**Films that contain arsenic: surface energy, electron affinity and ionisation energy**

The table holds 9 films that contain arsenic. It lists their surface energy, electron affinity and ionisation energy. VASP was used to compute these with PBEsol.

```json
[
  {"crystal": "Al2BAs3(11-20)", "crystal structure": "P3m1", "film": "5.7 Å", "surface energy (J/m²)": 0.587, "electron affinity (eV)": 4.436, "ionisation energy (eV)": 4.576},
  {"crystal": "RhAsTe(001)", "crystal structure": "P2_13", "film": "15.4 Å", "surface energy (J/m²)": 1.059, "electron affinity (eV)": 4.779, "ionisation energy (eV)": 4.865},
  {"crystal": "GaAs(110)", "crystal structure": "zinc blende", "film": "12.1 Å", "surface energy (J/m²)": 0.696, "electron affinity (eV)": 4.087, "ionisation energy (eV)": 4.911},
  {"crystal": "AlIn4As5(11-20)", "crystal structure": "R3m", "film": "8.5 Å", "surface energy (J/m²)": 0.552, "electron affinity (eV)": 4.016, "ionisation energy (eV)": 5.029},
  {"crystal": "Cd2AsCl(11-20)", "crystal structure": "P3m1", "film": "6.6 Å", "surface energy (J/m²)": 0.200, "electron affinity (eV)": 4.333, "ionisation energy (eV)": 5.315},
  {"crystal": "InAs(11-20)", "crystal structure": "wurtzite", "film": "4.3 Å", "surface energy (J/m²)": 0.430, "electron affinity (eV)": 3.590, "ionisation energy (eV)": 5.318},
  {"crystal": "Ca2Si2As3Br3(010)", "crystal structure": "Cm", "film": "8.2 Å", "surface energy (J/m²)": 0.119, "electron affinity (eV)": 4.253, "ionisation energy (eV)": 5.381},
  {"crystal": "AlGa4AsP4(11-20)", "crystal structure": "R3m", "film": "3.9 Å", "surface energy (J/m²)": 0.683, "electron affinity (eV)": 3.808, "ionisation energy (eV)": 5.581},
  {"crystal": "Ga3AlAs4(11-20)", "crystal structure": "P3m1", "film": "4.0 Å", "surface energy (J/m²)": 0.558, "electron affinity (eV)": 3.801, "ionisation energy (eV)": 5.582}
]
```

Of all crystals here, Ga3AlAs4(11-20) has the highest ionisation energy. Its value is 5.582 eV. The lowest ionisation energy is that of Al2BAs3(11-20), at 4.576 eV. Crystals with a higher ionisation energy mostly have a smaller electron affinity. This is a tendency, not a strict rule. Compare Cd2AsCl(11-20) with GaAs(110). The ionisation energy is higher for Cd2AsCl(11-20), at 5.315 eV against 4.911 eV. The electron affinity of Cd2AsCl(11-20), 4.333 eV, is nevertheless larger than that of GaAs(110), 4.087 eV.